**Films that contain nitrogen: surface energy and density of states near the Fermi level**

For 12 films that contain nitrogen we now have surface energy and density of states near the Fermi level, calculated at the PBE level in SIESTA. They are all in the table.

| crystal | crystal structure | film | surface energy (J/m²) | DOS within 0.2 eV of the Fermi level (states/eV per atom) |
|---|---|---|---|---|
| ZrHfTiN3(010) | Imm2 | 4.5 Å | 1.491 | 0.45 |
| Ti3MoN2(010) | Imm2 | 4.2 Å | 1.914 | 0.94 |
| TiTaN2(10-10) | P-3m1 | 12.7 Å | 2.034 | 0.59 |
| ZnSnN2(11-20) | P-6m2 | 5.5 Å | 0.955 | 0.33 |
| TaNbCN(11-20) | P3m1 | 4.5 Å | 2.936 | 0.71 |
| AlWMo2N4(010) | Cm | 4.6 Å | 1.302 | 0.25 |
| NbVN2(11-20) | P-6m2 | 4.3 Å | 2.969 | 0.87 |
| HfTaN2(11-20) | P-6m2 | 6.1 Å | 2.443 | 0.44 |
| NbMoN2(11-20) | P3m1 | 5.8 Å | 2.520 | 0.69 |
| In2CN(11-20) | R-3m | 5.0 Å | 1.250 | 0.58 |
| ZrTiInN(11-20) | P-6m2 | 6.4 Å | 1.690 | 0.61 |
| HfTi3N4(010) | C2/m | 4.6 Å | 2.923 | 0.59 |

Surface energy and density of states near the Fermi level tend to go up together here: where the surface energy is higher, the density of states near the Fermi level is mostly higher as well. Not every pair follows it. For HfTi3N4(010) the surface energy is 2.923 J/m² and for Ti3MoN2(010) it is 1.914 J/m², but the density of states near the Fermi level of HfTi3N4(010) (0.59 states/eV per atom) is lower than that of Ti3MoN2(010) (0.94 states/eV per atom). Splitting the table: the 3 crystals that contain niobium average 0.76 states/eV per atom in density of states near the Fermi level, the rest 0.53 states/eV per atom. A close match in surface energy doesn't mean a close density of states near the Fermi level. Compare NbVN2(11-20) (2.969 J/m², 0.87 states/eV per atom) with HfTi3N4(010) (2.923 J/m², 0.59 states/eV per atom).